Table of crystals of three elements with their computed band gap, density and volume per atom

For 6 crystals of three elements we calculated the band gap, density and volume per atom with PBE+U in ABINIT 10.8.3, and the table collects the results.

```
crystal,band gap (eV),density (g/cm³),volume per atom (Å³)
PbTiO3 (cubic perovskite),2.042,7.96,12.642
SnNF (half-Heusler),0.000,6.79,12.371
BaTiO3 (cubic perovskite),2.023,5.86,13.225
ZrNF (half-Heusler),3.169,5.85,11.763
SrTiO3 (cubic perovskite),2.164,4.93,12.364
TiNF (half-Heusler),2.018,4.40,10.165
```

As a rough pattern, crystals with a larger volume per atom also tend to have a higher density, though not every pair follows it. Not every pair fits. For BaTiO3 the volume per atom is 13.225 Å³ and for PbTiO3 it is 12.642 Å³, so BaTiO3 is ahead there. Its density, however, is lower: 5.86 g/cm³ for BaTiO3, 7.96 g/cm³ for PbTiO3. We can write the density as the mean atomic mass over the volume per atom. In units of u and Å³, the factor 1.6605 turns this into g/cm³.